Here we have calculated the change in volume per atom, distance to the site's neighbours and maximum gap near the Fermi level for 15 point defects in crystals that contain arsenic, using r2SCAN as the method and the unnamed code as the program, and collected the results in a table.

```
crystal       crystal structure                                              defect  change in volume (%)  mean distance to neighbours (Å)  max. gap near the Fermi level (eV)
InAs                zinc blende                          Zr-doped, cell of 54 atoms                   0.6                            2.625                                0.25
CdGeAs2                   I-42d                           B-doped, cell of 32 atoms                  −3.2                            2.122                                0.27
AlIn5As6                     Cm                          Si-doped, cell of 24 atoms                  −0.1                            2.554                                0.29
Cd2Sn2AsP3                   C2                                            16.7% Se                   3.6                            2.740                                0.32
BaZnAsF                  P4/nmm                                              25% Te                   4.2                            2.817                                0.33
Al2Ga4SbAs5                  Pm                          Bi-doped, cell of 48 atoms                   0.4                            2.648                                0.49
AlGa7As8                     Pm                           N-doped, cell of 32 atoms                  −4.1                            2.047                                0.54
MgGeAs2                   I-42d                          Se-doped, cell of 32 atoms                   1.6                            2.632                                0.55
ZnInAsSe                    R3m                          Cd-doped, cell of 28 atoms                   1.4                            2.683                                0.61
Al2GaInSbAs3                 P1                                            16.7% Ge                  −0.9                            2.471                                0.70
Al8SbAs7                     C2                          Pb-doped, cell of 32 atoms                   2.4                            2.812                                0.81
Ga5As2P3                    R3m                          Pb-doped, cell of 30 atoms                   3.1                            2.701                                0.89
YAlAsP                     Pmm2                           S-doped, cell of 32 atoms                  −0.4                            2.611                                0.92
Ga2AsP                       Cm  25% Se, −0.75% biaxial strain in the (11-20) plane                   1.5                            2.530                                0.93
Ti4Co4SbAs3               P-43m                          Sc-doped, cell of 24 atoms                   1.4                            2.544                                1.24
```

The distance to the site's neighbours and the change in volume per atom generally go up together here: where the distance to the site's neighbours is larger, the change in volume per atom is usually larger too. Not every pair follows the trend, however. Bi-doped Al2Ga4SbAs5 has a larger distance to the site's neighbours than Ga2AsP with 25% Se, with 2.648 Å compared with 2.530 Å, but its change in volume per atom of 0.4 % is smaller than the 1.5 % of Ga2AsP with 25% Se. We see the same kind of exception when we compare Cd-doped ZnInAsSe with Se-doped MgGeAs2. The distance to the site's neighbours of Cd-doped ZnInAsSe is larger, 2.683 Å rather than 2.632 Å, but its change in volume per atom is smaller, with 1.4 % for Cd-doped ZnInAsSe and 1.6 % for Se-doped MgGeAs2. Reading down the column, we find that the distance to the site's neighbours is largest for BaZnAsF with 25% Te, at 2.817 Å, and smallest for N-doped AlGa7As8, at 2.047 Å.